Calculated electron affinity, ionisation energy and minimum direct gap are tabulated for 10 films with (001) faces that contain germanium. Calculations were done with HSE06@PBE in GPAW. Structures were relaxed beforehand with PBEsol, not with the method used here.

```
crystal         crystal structure                    film  electron affinity (eV)  ionisation energy (eV)  minimum direct gap (eV)
SiGe(001)                    C2/m        20.1 Å, H-capped                     3.5                    4.93                      1.7
SiGe4(001)                   C2/m         8.5 Å, H-capped                     3.2                    5.21                      2.2
Ge3Sn2O10(001)                  –  7 Å, Sn at the surface                     5.2                    7.07                      1.9
SiGeN2O(001)                 P2_1                   4.8 Å                     3.5                    7.42                      4.2
Hf3Ge2O10(001)                  –  8 Å, Ge at the surface                     4.0                    8.32                      4.3
GeO2(001)                    Pbcn                   7.2 Å                     5.0                    8.81                      3.8
Si3GeO8(001)                 Immm                   9.1 Å                     4.7                    8.83                      4.2
ZrGeO4(001)                I4_1/a                  13.2 Å                     2.9                    8.84                      6.0
HfGeO4(001)                I4_1/a                  10.5 Å                     3.3                    8.87                      5.8
SiGeO4(001)                    C2                   6.3 Å                     4.8                    9.51                      4.8
```

Where the minimum direct gap is larger, the ionisation energy is usually higher as well. The trend is not followed by ZrGeO4(001) and SiGeO4(001). The minimum direct gap of ZrGeO4(001) is larger (6.0 eV, against 4.8 eV for SiGeO4(001)), while the ionisation energy of ZrGeO4(001), at 8.84 eV, is lower than the 9.51 eV of SiGeO4(001). Of all entries, ZrGeO4(001) has the largest minimum direct gap (6.0 eV) and SiGe(001) the smallest (1.7 eV).